**Crystals of space group Cm compared by mean nearest-neighbour distance and effective electron mass**

Values: mean nearest-neighbour distance and effective electron mass of 13 crystals of space group Cm, obtained from r2SCAN calculations run in GPAW 26.7.0.

| crystal | mean nearest-neighbour distance (Å) | electron mass (mₑ) |
|---|---|---|
| In4As3P | 2.60 | 0.02 |
| AlGaIn2Sb2As2 | 2.56 | 0.04 |
| AlGa2In2SbAs4 | 2.51 | 0.05 |
| In8AsP7 | 2.56 | 0.06 |
| Cd3HgSe2S2 | 2.58 | 0.09 |
| Cd2TeSe | 2.71 | 0.09 |
| Zn5HgTe6 | 2.65 | 0.09 |
| BiSbTe2S | 2.82 | 0.15 |
| Zn2SeS | 2.36 | 0.16 |
| Zn4TeSeS2 | 2.39 | 0.17 |
| ScAlIn2N4 | 2.01 | 0.21 |
| AlGa2BAs4 | 2.27 | 0.28 |
| Ge8Te5Se3 | 2.72 | 0.30 |

Here effective electron mass and mean nearest-neighbour distance vary without a clear connection.